The following 7 crystals of space group P2/m were calculated with HSEsol. The program was VASP. The table shows their band gaps. Before these calculations, all structures were relaxed with r2SCAN+D3(BJ). The mean atomic mass in the table was not computed. It is fixed by the chemical formula.

| crystal | mean atomic mass (u) | band gap (eV) |
|---|---|---|
| HfPtSe4 | 114.91 | 0.65 |
| HfTiSe4 | 90.37 | 0.39 |
| HfSnS4 | 70.91 | 0.73 |
| HfPtTe4 | 147.33 | 0.00 |
| ZrHfTi2S8 | 51.83 | 1.03 |
| ZrTiTe4 | 108.25 | 0.00 |
| HfPtS4 | 83.64 | 1.40 |

On the whole, the band gap is smaller where the mean atomic mass is higher. This is a tendency, not a law. Compare HfPtSe4 and HfTiSe4. The mean atomic mass of HfPtSe4 is higher, at 114.91 u against 90.37 u. Yet its band gap is larger: 0.65 eV against 0.39 eV. Of the crystals listed, 3 contain sulfur. Their mean band gap is 1.05 eV. The mean for the remainder is 0.26 eV.